This table lists the effective electron mass and mean nearest-neighbour distance of 10 crystals of four elements, which I calculated with PBEsol in VASP 6.6.1.

```
crystal             electron mass (mₑ)  mean nearest-neighbour distance (Å)
CsKPdCl4 (Imma)                    1.2                               2.5810
MgZnCd2Se4 (P3m1)                  0.1                               2.5478
KYSO (P2/m)                        0.5                               2.5444
BePb3SeS3 (R3m)                    0.6                               2.5258
Zn4TeSeS2 (Cm)                     0.1                               2.3810
Zn6BeHgS8 (P3m1)                   0.2                               2.2890
Sr2ZrPbO6 (I4/m)                   0.4                               2.1861
KYTi2O6 (Amm2)                     1.2                               2.0070
Al2SnPbO6 (I-42m)                  0.6                               1.9973
CaZrAl2O6 (P4/mmm)                 0.6                               1.9668
```

I could not find a clear link between the mean nearest-neighbour distance and the effective electron mass in these data. The mean nearest-neighbour distance is largest for CsKPdCl4, at 2.5810 Å, and smallest for CaZrAl2O6, at 1.9668 Å. KYTi2O6 and Al2SnPbO6 have nearly the same mean nearest-neighbour distance (2.0070 Å and 1.9973 Å), but clearly different effective electron mass: 1.2 mₑ against 0.6 mₑ.